## Computed density and elastic constant C44 for crystals that contain barium

For 11 crystals that contain barium I ran PBEsol calculations in Quantum ESPRESSO to get the density and elastic constant C44. The values are in the table.

```
crystal                density (g/cm³)  C44 (GPa)
BaTaNO2 (P4mm)                     8.7      105.4
BaTaSbO6 (F-43m)                   7.1       94.6
Ba2ZnWO6 (Fm-3m)                   7.7       85.1
BaZn2Si2 (I4/mmm)                  5.5       66.8
BaNb2PbO6 (Fm-3m)                  7.8       43.9
BaWO4 (I4_1/a)                     6.4       27.0
Ba2MgWS6 (Fm-3m)                   5.0       25.5
BaBrF (P4/nmm)                     5.3       19.8
BaLiAs (P-6m2)                     4.6       18.3
Ba3Ca (Cu3Au type)                 3.5        9.8
BaSrSi (half-Heusler)              3.6        8.6
```

Of all rows, BaTaNO2 shows the highest density, at 8.7 g/cm³. The lowest density belongs to Ba3Ca, at 3.5 g/cm³. The elastic constant C44 and the density tend to rise together in this table, although a few rows break the pattern. Compare BaTaSbO6 and BaNb2PbO6. The elastic constant C44 of BaTaSbO6 is higher (94.6 GPa against 43.9 GPa), and still its density is lower (7.1 g/cm³ against 7.8 g/cm³). Taking only the 5 crystals that contain oxygen, I get a mean density of 7.5 g/cm³. The others give 4.6 g/cm³.